### Crystals of two elements: maximum zone-centre phonon frequency without LO shift and density

Here we collect the maximum zone-centre phonon frequency without LO shift and density of 11 crystals of two elements. The values come from calculations with MACE-MPA-0, run in MACE. Unlike the other columns, the mean atomic mass is not computed. It is fixed by the formula.

```
crystal	structure	mean atomic mass (u)	max. phonon at Γ, no LO shift (cm⁻¹)	density (g/cm³)
CoH	rock salt	30.0	668.94	7.944
CsH	rock salt	67.0	506.50	3.479
Co2Cu	I4/mcm	60.5	369.94	8.355
TiCu	NiAs type	55.7	275.85	5.554
CdS	P6_3mc	72.2	275.46	4.559
Co2Ni	P4/nmm	58.9	244.83	8.949
Co2Sn3	P-4c2	94.8	228.84	8.708
NiGe	CsCl type	65.7	143.43	8.290
TaCo	CsCl type	119.9	128.94	13.896
TaRu	CsCl type	141.0	113.24	14.731
YbTe	rock salt	150.3	98.09	7.843
```

The maximum zone-centre phonon frequency without LO shift ranges from 98.09 cm⁻¹ for YbTe to 668.94 cm⁻¹ for CoH. There is an inverse trend between the mean atomic mass and the maximum zone-centre phonon frequency without LO shift. Crystals with a higher mean atomic mass mostly show a lower maximum zone-centre phonon frequency without LO shift.

CsH and Co2Ni break the pattern. The mean atomic mass is 67.0 u for CsH and 58.9 u for Co2Ni. The maximum zone-centre phonon frequency without LO shift is 506.50 cm⁻¹ for CsH and 244.83 cm⁻¹ for Co2Ni, so that of CsH is higher. CsH and NiGe have nearly the same mean atomic mass, 67.0 u and 65.7 u. Their maximum zone-centre phonon frequency without LO shift differs clearly: 506.50 cm⁻¹ against 143.43 cm⁻¹.